### Surface energy, ionisation energy and band gap across a set of films that contain gallium

Here we collect 7 films that contain gallium and list their surface energy, ionisation energy and band gap. All values were calculated with PBE, using VASP 6.6.1.

```
crystal	crystal structure	film	surface energy (J/m²)	ionisation energy (eV)	band gap (eV)
AlGaSbAs(010)	Cm	6.3 Å	0.495	5.138	0.7
AlGaInSb3(11-20)	P3m1	9.0 Å	0.407	4.667	0.7
Al2Ga2C3(11-20)	R-3m	6.7 Å	1.482	4.756	1.1
Ga2BAs3(100)	Imm2	3.8 Å	0.437	5.177	1.4
LiGaTe2(110)	I-42d	9.1 Å	0.276	5.597	1.8
CsGaS2(001)	C2/c	11.0 Å	0.340	5.227	2.6
AlGaO3(100)	C2/m	15.7 Å	0.621	6.896	2.6
```

As a rule, the crystals with a larger band gap also have a higher ionisation energy, though the rule is not strict. Al2Ga2C3(11-20) and AlGaSbAs(010) run against this: Al2Ga2C3(11-20) has the larger band gap (1.1 eV against 0.7 eV), yet its ionisation energy is lower (4.756 eV against 5.138 eV).